The table brings together 11 crystals that contain zirconium and their elastic constant C44 and bulk modulus, every figure the result of a calculation with MACE-MPA-0, run in MACE.

\begin{tabular}{lrrr}
\hline
crystal & structure & C44 (GPa) & bulk modulus (GPa) \\
\hline
Ba3ZrHfO7 & I4mm & 52.9 & 123 \\
ZrTi3VN5 & I4mm & 102.0 & 248 \\
Zr6InCoSb & P-62m & 62.9 & 107 \\
Li2ZrWO6 & P4/m & 47.6 & 128 \\
BaZrO3 & cubic perovskite & 76.1 & 150 \\
Zr3Al3Cu2Pt & P-62m & 74.6 & 115 \\
CaZrAl2O6 & P4/mmm & 133.5 & 189 \\
ZrSiO4 & P-42\_1m & 116.8 & 203 \\
ZrHf2Nb3N6 & P3m1 & 149.4 & 284 \\
Zr2CN & P4/mmm & 162.8 & 256 \\
Zr3Hf3C2N2 & R32 & 91.0 & 210 \\
\hline
\end{tabular}

The bulk modulus and the elastic constant C44 move together for most of these crystals, a higher bulk modulus generally coming with a higher elastic constant C44. The trend is not without exceptions. The bulk modulus of ZrTi3VN5 is higher than that of CaZrAl2O6, 248 GPa compared with 189 GPa, but the elastic constant C44 of ZrTi3VN5 is lower: 102.0 GPa against 133.5 GPa.